Volumes per atom across crystals that contain copper

We calculate the volumes per atom of 15 crystals that contain copper with PBE, running VASP 6.6.1, and collect the results in this table. The mean atomic mass column needs only the formula of each crystal, not a calculation.

| crystal | structure | mean atomic mass (u) | volume per atom (Å³) |
|---|---|---|---|
| ZnAlCuP2 | Pmmm | 43.6 | 18.25 |
| In4CuAg | I422 | 105.1 | 21.93 |
| Cu2AgSn | Ama2 | 88.4 | 16.38 |
| CuPdSi4 | R-3m | 47.1 | 15.75 |
| Cs2AlCuCl6 | Fm-3m | 56.9 | 25.74 |
| In2Cu2Te2SeS | P1 | 90.4 | 27.20 |
| Al4CuPt | Cmme | 61.1 | 15.83 |
| MgCu2O4 | I4_1/a | 30.8 | 10.00 |
| AlCuAg4 | Pm | 87.0 | 16.47 |
| Mg2CdCu3O6 | P3m1 | 37.3 | 10.31 |
| BaCuB2O5 | C2 | 33.6 | 13.68 |
| Ni2Cu13Sb12 | C2 | 89.1 | 18.49 |
| CuS | P6_3/mmc | 47.8 | 17.27 |
| AlCu | P4/mmm | 45.3 | 13.58 |
| CaMgCuS3 | P-62c | 37.4 | 21.26 |

In2Cu2Te2SeS has the largest volume per atom in the table, at 27.20 Å³, and MgCu2O4 has the smallest, at 10.00 Å³. As a rule, though not without exceptions, the mean atomic mass is higher where the volume per atom is larger.

CaMgCuS3 breaks the pattern relative to Al4CuPt. Its volume per atom is larger (21.26 Å³ against 15.83 Å³), while its mean atomic mass is lower (37.4 u against 61.1 u). Nearly equal volumes per atom (18.25 Å³ for ZnAlCuP2, 18.49 Å³ for Ni2Cu13Sb12) go with clearly different mean atomic masses (43.6 u and 89.1 u). Averaged over the 3 crystals that contain oxygen, the volume per atom comes to 11.33 Å³. The other crystals give a mean of 19.01 Å³.